Crystals that contain cobalt, with computed net spin moment per atom, formation energy and degree of spin polarisation near the Fermi level

The following values of net spin moment per atom, formation energy and degree of spin polarisation near the Fermi level were computed for 11 crystals that contain cobalt. All calculations were performed with rVV10 in VASP. Whether all of these crystals can actually be made is not shown by calculations of this kind, and some exist only on paper.

```
crystal      structure  net moment per atom (μB)  formation energy (eV/atom)  degree of spin polarisation (%)
Ga2CoS4          P-3m1                     0.143                       -0.66                            99.93
CoPS3             C2/m                     0.200                       -0.34                            94.78
CoCu2Au          F-43m                     0.397                        0.22                            78.63
MnCoNiSi         F-43m                     1.143                       -0.30                            46.70
MnCoNiSn         F-43m                     1.248                       -0.06                            46.08
MnCoNiGe         F-43m                     1.201                       -0.12                            45.92
MnCoNiPb         F-43m                     1.304                        0.27                            42.29
CoSBr             Pmmn                     0.023                       -0.58                            17.46
Al4CoNi3        P4/mmm                     0.098                       -0.64                             7.34
Nb3Co3Si2Ge        P-6                     0.160                       -0.50                             4.89
Hf3Co3Si2Ge        P-6                     0.083                       -0.67                             4.53
```

On the whole, a higher formation energy is accompanied by a larger net spin moment per atom, though some exceptions occur. Exceptions do occur. For CoCu2Au, a formation energy of 0.22 eV/atom is found together with a net spin moment per atom of 0.397 μB, and for MnCoNiGe, a formation energy of -0.12 eV/atom together with a net spin moment per atom of 1.201 μB. Thus CoCu2Au has the higher formation energy, but its net spin moment per atom is smaller.